Below you will find 12 crystals of four elements. Their mean nearest-neighbour distance, formation energy and density were calculated with PET-OMat-S, and UPET was the program used. The column with the mean atomic mass is worked out from the formula and is not an output of the calculations.

```
crystal,mean nearest-neighbour distance (Å),formation energy (eV/atom),density (g/cm³),mean atomic mass (u)
GeBiSbTe4 (P2/m),2.95,0.004,6.967,130.5
Mn9Cu3CN2 (P-3m1),2.07,-0.108,7.190,48.3
InAgAuPd (P3m1),2.80,-0.112,11.657,131.5
Li2AlGa2Ge (P1),2.63,-0.200,3.922,42.2
Co6NiPdSi8 (R3),2.33,-0.537,6.820,46.5
Li2Ta2P3Cl3 (Amm2),2.52,-0.670,5.130,57.5
ScZr2HfN (Cmc2_1),2.38,-0.732,7.329,84.0
Ti2NiRuSi2 (P2_1/m),2.44,-0.811,6.208,51.9
Lu3NiPt2Bi3 (Imm2),2.81,-0.853,12.420,177.9
ZrV2CN2 (Imm2),2.07,-1.006,6.302,38.9
Sc3AlIn2N6 (P31m),2.04,-1.076,4.621,39.6
Ba2ScTaS6 (R-3),2.61,-1.677,4.729,69.3
```

Next, compare mean atomic mass and density. In this table, a higher mean atomic mass usually goes along with a higher density. Exceptions do occur, such as Ba2ScTaS6 compared with Co6NiPdSi8. With 69.3 u against 46.5 u, Ba2ScTaS6 has the higher mean atomic mass, but its density (4.729 g/cm³) is lower than that of Co6NiPdSi8 (6.820 g/cm³). Compare the volumes per atom: 24.330 Å³ for Ba2ScTaS6 and 11.313 Å³ for Co6NiPdSi8. This explains why Ba2ScTaS6 is the less dense crystal even though its atoms are heavier, because density is mean atomic mass divided by volume per atom. Two crystals, GeBiSbTe4 and InAgAuPd, have nearly equal mean atomic mass (130.5 u, 131.5 u). Their density, on the other hand, is clearly different: 6.967 g/cm³ compared with 11.657 g/cm³.